Computed mean nearest-neighbour distance and maximum zone-centre phonon frequency without LO shift for crystals that contain germanium

The table below lists the mean nearest-neighbour distance and maximum zone-centre phonon frequency without LO shift of 15 crystals that contain germanium, all calculated with SevenNet-0 in SevenNet 0.13.0. These calculations do not show whether all of these crystals can actually be made, and some of them exist only on paper.

| crystal | mean nearest-neighbour distance (Å) | max. phonon at Γ, no LO shift (cm⁻¹) |
|---|---|---|
| Zn2Ge2Pb (I4/mmm) | 2.739 | 153.80 |
| Ge6SeS5 (P2/m) | 2.596 | 211.72 |
| MnNi2Ge (Heusler) | 2.510 | 214.28 |
| MnRh2Ge (Heusler) | 2.636 | 214.86 |
| TaGe (zinc blende) | 2.513 | 264.20 |
| NiPtGe (P4/nmm) | 2.396 | 271.28 |
| ZrTaSi2Ge2 (C2) | 2.661 | 284.98 |
| Pd2SiGe (Pmn2_1) | 2.489 | 318.11 |
| Ga3InGe2S8 (C222) | 2.420 | 325.89 |
| Sr2ZrGeS6 (P-3m1) | 2.563 | 365.23 |
| Lu2Ge2O5 (P-3m1) | 2.267 | 503.54 |
| Cd2Ge2Br3N3 (R3) | 2.228 | 646.37 |
| Hf2GeO6 (Immm) | 2.129 | 665.97 |
| HfGeSn2O8 (Cm) | 1.994 | 764.55 |
| CsKGeH6O6 (R3) | 1.291 | 3555.91 |

Sort the crystals by mean nearest-neighbour distance, and their maximum zone-centre phonon frequencies without LO shift mostly run the other way. With a mean nearest-neighbour distance of 2.661 Å, ZrTaSi2Ge2 outranks MnNi2Ge at 2.510 Å. Its maximum zone-centre phonon frequency without LO shift, however, comes out higher: 284.98 cm⁻¹ for ZrTaSi2Ge2 against 214.28 cm⁻¹ for MnNi2Ge. No crystal here has a mean nearest-neighbour distance above that of Zn2Ge2Pb, 2.739 Å, and none falls below that of CsKGeH6O6, 1.291 Å.